For 15 crystals that contain tungsten, the Poisson's ratio, shear modulus, longitudinal speed of sound and mean nearest-neighbour distance were calculated in SevenNet 0.13.0 at the SevenNet-l3i5 level and are listed in the table.

| crystal | structure | Poisson's ratio | shear modulus (GPa) | longitudinal speed of sound (km/s) | mean nearest-neighbour distance (Å) |
|---|---|---|---|---|---|
| NbWSiC | R3m | 0.34 | 65.0 | 5.31 | 2.27 |
| HfWO5 | Cc | 0.27 | 53.3 | 4.52 | 1.90 |
| TaWCN | Pmm2 | 0.30 | 143.4 | 5.74 | 2.21 |
| HfWN2 | P-3m1 | 0.36 | 98.0 | 5.63 | 2.26 |
| NbW2Mo2 | Cm | 0.39 | 60.7 | 5.07 | 2.70 |
| Ta2W2Si7Ge | Imm2 | 0.30 | 92.0 | 5.81 | 2.66 |
| TaW3Si6Ge2 | C2/m | 0.31 | 90.9 | 5.77 | 2.65 |
| ZrTi2WO8 | Pmmm | 0.33 | 77.7 | 7.23 | 2.02 |
| Fe3W | Fm-3m | 0.37 | 70.8 | 5.38 | 2.54 |
| In3WMo2O12 | C2/m | 0.34 | 62.4 | 6.21 | 2.01 |
| CoPt2W2Si4 | P3m1 | 0.43 | 24.6 | 4.42 | 2.43 |
| HfGa6W | C2/m | 0.41 | 20.4 | 3.73 | 2.70 |
| Rb2WCl6 | Fm-3m | 0.35 | 3.7 | 2.13 | 2.67 |
| W6P5N | P-62m | 0.32 | 96.5 | 5.30 | 2.35 |
| NbWC | P3m1 | 0.35 | 72.2 | 5.13 | 2.14 |

The longitudinal speed of sound is highest for ZrTi2WO8 and lowest for Rb2WCl6, with values of 7.23 km/s and 2.13 km/s. Crystals with a higher shear modulus mostly have a higher longitudinal speed of sound as well. W6P5N goes against this tendency. Its shear modulus is higher than that of In3WMo2O12 (96.5 GPa against 62.4 GPa), yet its longitudinal speed of sound is lower (5.30 km/s against 6.21 km/s).

A calculated structure is not proof that a crystal can be made. Several of the crystals here are known only from calculations.